### Calculated transverse speed of sound, formation energy and estimated Vickers hardness of crystals that contain boron

The transverse speed of sound, formation energy and estimated Vickers hardness shown below were computed for 14 crystals that contain boron using PET-MAD-S 1.6+D3(BJ) in UPET 0.3.1.

| crystal | structure | transverse speed of sound (km/s) | formation energy (eV/atom) | estimated Vickers hardness (GPa) |
|---|---|---|---|---|
| Al2B3As5 | Cm | 4.02 | -0.126 | 11.1 |
| Al2BAsP2 | P3m1 | 4.32 | -0.288 | 8.7 |
| Al10GaBN12 | P1 | 6.08 | -1.510 | 20.1 |
| Al2GaBN4 | I-42m | 5.95 | -1.212 | 22.9 |
| Al3GaB2N6 | P1 | 6.31 | -1.273 | 24.5 |
| Al2B3As4P | Cm | 4.18 | -0.159 | 11.2 |
| GaBP2 | R3m | 4.65 | -0.255 | 12.5 |
| Al2B3As3P2 | Cm | 4.39 | -0.195 | 11.5 |
| Al2GaB3P6 | Cm | 5.06 | -0.283 | 11.7 |
| B7Sb4P3 | R3m | 4.50 | 0.097 | 15.8 |
| GaBN2 | P-4m2 | 5.74 | -0.724 | 27.1 |
| AlGaB2N4 | Amm2 | 6.43 | -0.959 | 27.8 |
| In6BAs7 | R3m | 2.08 | -0.169 | 3.7 |
| Al2BP2N | P3m1 | 5.12 | -0.596 | 11.1 |

The formation energy and the transverse speed of sound broadly move in opposite directions: where the formation energy is higher, the transverse speed of sound is usually lower. Not every pair follows this pattern. Although B7Sb4P3 has a higher formation energy than In6BAs7, 0.097 eV/atom versus -0.169 eV/atom, its transverse speed of sound of 4.50 km/s is higher than that of In6BAs7, which is 2.08 km/s. GaBP2 and Al2BAsP2 form one more exception. The formation energy is higher for GaBP2 (-0.255 eV/atom) than for Al2BAsP2 (-0.288 eV/atom), whereas the transverse speed of sound of GaBP2 is higher, with 4.65 km/s against 4.32 km/s for Al2BAsP2. The highest formation energy in the table belongs to B7Sb4P3 (0.097 eV/atom), and the lowest to Al10GaBN12 (-1.510 eV/atom).

The calculations leave open whether all of these crystals can be made. Several exist, so far, only on paper.